Fermi velocity and density of states near the Fermi level of crystals of space group Pmm2

Listed below are the Fermi velocity and density of states near the Fermi level of 16 crystals of space group Pmm2, as calculated with LDA in GPAW 26.7.0. For the geometry, we used structures that had already been relaxed with PBEsol. A calculation of this kind doesn't tell us whether a crystal can be made. Some of the crystals listed here exist only on paper.

<table>
<tr><th>crystal</th><th>mean Fermi velocity (×10⁵ m/s)</th><th>DOS within 0.2 eV of the Fermi level (states/eV per atom)</th></tr>
<tr><td>KVSeO</td><td>2.37</td><td>0.46</td></tr>
<tr><td>Ti2AuPd</td><td>2.65</td><td>1.13</td></tr>
<tr><td>Ti2AgPd</td><td>2.52</td><td>1.18</td></tr>
<tr><td>Ag3Sb</td><td>9.59</td><td>0.28</td></tr>
<tr><td>Ti2CuPd</td><td>2.50</td><td>1.06</td></tr>
<tr><td>Ti2PdPt</td><td>3.13</td><td>1.10</td></tr>
<tr><td>CrMoN2</td><td>3.42</td><td>0.62</td></tr>
<tr><td>AlGaSbN</td><td>7.31</td><td>0.31</td></tr>
<tr><td>Y2ZrNb</td><td>2.50</td><td>1.20</td></tr>
<tr><td>LiZr2Hf</td><td>2.49</td><td>1.22</td></tr>
<tr><td>GeSn2C</td><td>7.12</td><td>0.32</td></tr>
<tr><td>FeCo2Pt</td><td>2.49</td><td>0.99</td></tr>
<tr><td>TiNbSi2</td><td>4.55</td><td>0.59</td></tr>
<tr><td>Y2HfNb</td><td>2.52</td><td>1.23</td></tr>
<tr><td>WMoN2</td><td>5.37</td><td>0.52</td></tr>
<tr><td>KVTeO</td><td>3.54</td><td>0.36</td></tr>
</table>

The Fermi velocity and the density of states near the Fermi level tend to move in opposite directions: where the Fermi velocity is higher, the density of states near the Fermi level is usually lower. An exception: Ti2AuPd has a Fermi velocity of 2.65 ×10⁵ m/s and KVSeO one of 2.37 ×10⁵ m/s, so the Fermi velocity of Ti2AuPd is higher. Even so, the density of states near the Fermi level of Ti2AuPd (1.13 states/eV per atom) is higher than that of KVSeO (0.46 states/eV per atom).

The highest density of states near the Fermi level in the table belongs to Y2HfNb, with 1.23 states/eV per atom, and the lowest to Ag3Sb, with 0.28 states/eV per atom. The series Ti2CuPd 1.06 states/eV per atom, Ti2AgPd 1.18 states/eV per atom, Ti2AuPd 1.13 states/eV per atom shows no steady trend in the density of states near the Fermi level as the element moves down the group.